Table of minimum optical phonon frequency and shear modulus for crystals of space group Pmn2_1

We look at 13 crystals of space group Pmn2_1 in this table. The minimum optical phonon frequency and shear modulus were calculated with PET-OMat-S, using UPET.

```
crystal     min. optical phonon at Γ (cm⁻¹)  shear modulus (GPa)
VCo2MoSi2                               142               111.67
HfTiB2                                  139               156.52
NiMoSi2                                 125                76.42
NiRuSi2                                 123                96.60
CrFeBAs                                 120                48.04
HfMnSi2                                 116                81.47
FeNiGe2                                 107                64.91
NbPd2MoSi2                              105                78.21
Al2NiPt                                  76                49.02
HfTaSiGe                                 71                57.23
ZrRuSi2                                  70                58.08
Mn2Ir2SiSn                               57                37.17
CaPbH4                                   26                19.91
```

In most cases a higher minimum optical phonon frequency goes with a higher shear modulus. The tendency does not always hold. For CrFeBAs the minimum optical phonon frequency is 120 cm⁻¹, for NbPd2MoSi2 it is 105 cm⁻¹. The shear modulus of CrFeBAs is 48.04 GPa, which is lower than the 78.21 GPa of NbPd2MoSi2.

Compare NiMoSi2 with HfMnSi2 as well. For NiMoSi2, the minimum optical phonon frequency is higher: 125 cm⁻¹ against 116 cm⁻¹. The shear modulus of NiMoSi2 is lower all the same, with 76.42 GPa against 81.47 GPa. Among the crystals that contain molybdenum, 3 in all, the mean minimum optical phonon frequency is 124 cm⁻¹. Among the others it is 90 cm⁻¹.